We calculated the minimum optical phonon frequency and static permittivity of 11 crystals that contain oxygen with PBE. The runs were done in Quantum ESPRESSO 7.5. The table below collects the results.

```
crystal,min. optical phonon at Γ (cm⁻¹),static relative permittivity
Li2HIO (Pnma),30.2,5.03
Li2CO3 (C2/c),98.7,5.49
Si2N2O (Cmc2_1),176.7,6.29
KBrO3 (R3m),66.2,6.54
MgCO3 (R-3c),199.4,7.21
BeO (wurtzite),328.2,7.32
GaBO3 (R-3c),205.1,11.15
AlGaIn2O6 (P-6m2),85.6,12.20
Li8PbO6 (R-3),164.2,13.18
LiNbO2 (P6_3/mmc),65.9,15.80
Y2O3 (P-3m1),133.2,21.89
```

In this set, the minimum optical phonon frequency does not follow the static permittivity in any clear way. The static permittivity reaches its maximum of 21.89 for Y2O3. Its minimum, 5.03, belongs to Li2HIO. The static permittivity barely separates MgCO3 (7.21) from BeO (7.32). The minimum optical phonon frequency does, with 199.4 cm⁻¹ against 328.2 cm⁻¹.